The following table holds 13 sheets that contain germanium. For each of them the ionisation energy and band gap were calculated with PBE0@PBE, and the program used was GPAW. The crystal structures used here had been relaxed beforehand with PBE.

| crystal | ionisation energy (eV) | band gap (eV) |
|---|---|---|
| GeTe | 4.774 | 1.9 |
| Ge4Te3Se | 4.790 | 1.9 |
| Ge4TeSe3 | 4.856 | 2.1 |
| Ge6Te5S | 4.864 | 2.0 |
| Ge4TeS3 | 5.116 | 2.4 |
| Ge2AsP | 6.100 | 2.8 |
| SiGe5As3P3 | 6.112 | 2.8 |
| SiGeAsP | 6.243 | 2.9 |
| Si5GeAs3P3 | 6.298 | 3.0 |
| GeI2 | 6.780 | 3.5 |
| ZnGeI6 | 7.175 | 1.8 |
| ZnGeBr6 | 8.281 | 3.2 |
| ZnGeCl6 | 9.211 | 4.7 |

On the whole, the ionisation energy is higher where the band gap is larger, although this is a tendency and not a strict rule. One exception: Ge4TeS3 has a larger band gap than ZnGeI6 (2.4 eV against 1.8 eV), while its ionisation energy is lower (5.116 eV against 7.175 eV).